The following table gives distance to the site's neighbours, change in volume per atom and maximum gap near the Fermi level for 6 point defects in crystals that contain silicon. These are calculated values, obtained with the unnamed plane-wave code at the r2SCAN level.

```
crystal    crystal structure                      defect  mean distance to neighbours (Å)  change in volume (%)  max. gap near the Fermi level (eV)
SiGe                   P-6m2  Al-doped, cell of 72 atoms                            2.438                  0.31                               0.380
SiC                      R3m                    14.3% Sn                            2.082                  7.46                               1.035
SnSiO4                  Cmmm  Cr-doped, cell of 24 atoms                            1.928                 -3.12                               1.492
MgCu2SiS4             Pmn2_1   B-doped, cell of 32 atoms                            1.951                 -2.28                               2.411
MgZnSi2N4                 Pc   O-doped, cell of 32 atoms                            1.723                  1.26                               3.416
SrSiO3      cubic perovskite  Ca-doped, cell of 40 atoms                            2.552                 -0.86                               3.902
```

At the top of the range for maximum gap near the Fermi level is Ca-doped SrSiO3, with 3.902 eV. At the bottom is Al-doped SiGe, with 0.380 eV. For this set of crystals, knowing the maximum gap near the Fermi level gives little guide to the change in volume per atom.